### Table of formation energy, minimum direct gap and maximum zone-centre phonon frequency without LO shift for crystals that contain phosphorus

The table lists the formation energy, minimum direct gap and maximum zone-centre phonon frequency without LO shift of 12 crystals that contain phosphorus, which we calculate with HSE06 in the unnamed plane-wave code. Unlike the other columns, the mean atomic mass follows directly from the formula.

\begin{tabular}{lrrrrr}
\hline
crystal & structure & mean atomic mass (u) & formation energy (eV/atom) & minimum direct gap (eV) & max. phonon at Γ, no LO shift (cm⁻¹) \\
\hline
MgP2O6 & C2/m & 20.25 & -2.2585 & 7.355 & 1303.56 \\
InPF6 & R-3 & 32.47 & -2.5723 & 6.101 & 820.69 \\
TiGeP2O & Cc & 39.69 & -0.7711 & 1.575 & 771.02 \\
CuGePS & R3m & 49.80 & -0.3020 & 0.651 & 426.01 \\
Ga3CuP2S2 & P-4m2 & 49.85 & -0.6131 & 1.847 & 395.79 \\
ZnGeP2 & I-42d & 49.99 & -0.2802 & 2.065 & 402.08 \\
Zn2SiSnP4 & I-4 & 50.18 & -0.3183 & 2.203 & 469.93 \\
Cu3P & ReO3 type & 55.40 & 0.0786 & 1.442 & 418.97 \\
Ga3CuP2Se2 & P-4m2 & 61.58 & -0.5686 & 1.544 & 377.46 \\
CdGeP2 & I-42d & 61.75 & -0.1654 & 1.667 & 393.13 \\
Ga3CuP2Te2 & P-4m2 & 73.73 & -0.4290 & 1.143 & 353.22 \\
Cd2Sn2AsP3 & C2 & 78.76 & -0.1756 & 0.924 & 345.04 \\
\hline
\end{tabular}

Of all entries, MgP2O6 shows the highest maximum zone-centre phonon frequency without LO shift (1303.56 cm⁻¹) and Cd2Sn2AsP3 the lowest maximum zone-centre phonon frequency without LO shift (345.04 cm⁻¹). Crystals with a higher mean atomic mass mostly have a lower maximum zone-centre phonon frequency without LO shift.

Zn2SiSnP4 and Ga3CuP2S2 go against this tendency: Zn2SiSnP4 has the higher mean atomic mass (50.18 u against 49.85 u), yet its maximum zone-centre phonon frequency without LO shift is higher, 469.93 cm⁻¹ against 395.79 cm⁻¹. The 5 crystals that contain copper have a mean maximum zone-centre phonon frequency without LO shift of 394.29 cm⁻¹, the others one of 643.64 cm⁻¹. The series Ga3CuP2S2 395.79 cm⁻¹, Ga3CuP2Se2 377.46 cm⁻¹, Ga3CuP2Te2 353.22 cm⁻¹ replaces one element by the next one down the group, and each step lowers the maximum zone-centre phonon frequency without LO shift.